The table below lists the band gaps of 6 crystals of space group P4/mmm, as calculated with SCAN in GPAW. These calculations start from structures that had already been relaxed with LDA. The column of mean atomic mass is obtained from the formula of each crystal rather than from the calculations.

```
crystal    mean atomic mass (u)  band gap (eV)
Cu3Pd2                     80.7            0.0
Ag3Pd2                    107.3            0.0
Ba2ScTaO6                  59.7            1.4
ScTaSn2O6                  55.9            1.9
ScTaPb2O6                  73.6            2.4
Ca2ScTaO6                  40.2            2.4
```

In general, the band gap decreases as the mean atomic mass increases, although the correspondence is not strict. ScTaPb2O6 departs from this trend. Its mean atomic mass is higher than that of ScTaSn2O6 (73.6 u against 55.9 u), yet its band gap is larger (2.4 eV against 1.9 eV).